Each of the 9 crystals that contain cadmium in the table was calculated with SevenNet-0 using SevenNet 0.13.0, and the columns give their density, shear modulus and elastic constant C44.

\begin{tabular}{lrrr}
\hline
crystal & density (g/cm³) & shear modulus (GPa) & C44 (GPa) \\
\hline
CdSnO3 (R-3) & 6.8 & 39.4 & 28.0 \\
Cd3BN3 (P4/mmm) & 6.6 & 26.6 & 22.7 \\
In2Cd3O6 (R3m) & 6.4 & 24.0 & 21.8 \\
Zn2Cd2SeS3 (R3m) & 4.6 & 19.1 & 16.0 \\
Al2Cd3O6 (R3m) & 5.7 & 19.1 & 19.1 \\
Ga2Cd3O6 (R3m) & 6.3 & 15.2 & 19.0 \\
CdSnS3 (R32) & 4.7 & 14.1 & 12.5 \\
CsCdCl3 (cubic perovskite) & 3.8 & 12.1 & 10.5 \\
Cd2TeSe (R3m) & 5.4 & 9.5 & 9.3 \\
\hline
\end{tabular}

On the whole, the elastic constant C44 is higher where the shear modulus is higher. An exception is found in Zn2Cd2SeS3 and Ga2Cd3O6, where the crystal with the higher shear modulus, Zn2Cd2SeS3 (19.1 GPa against 15.2 GPa), has the lower elastic constant C44, 16.0 GPa against 19.0 GPa. The series Al2Cd3O6 19.1 GPa, Ga2Cd3O6 19.0 GPa, In2Cd3O6 21.8 GPa replaces a single element by the next one down its group, yet the elastic constant C44 does not move steadily up or down. The elastic constant C44 ranges from 9.3 GPa for Cd2TeSe to 28.0 GPa for CdSnO3. Averaged over the 4 crystals that contain oxygen, the elastic constant C44 is 22.0 GPa. For the remaining crystals the mean is 14.2 GPa.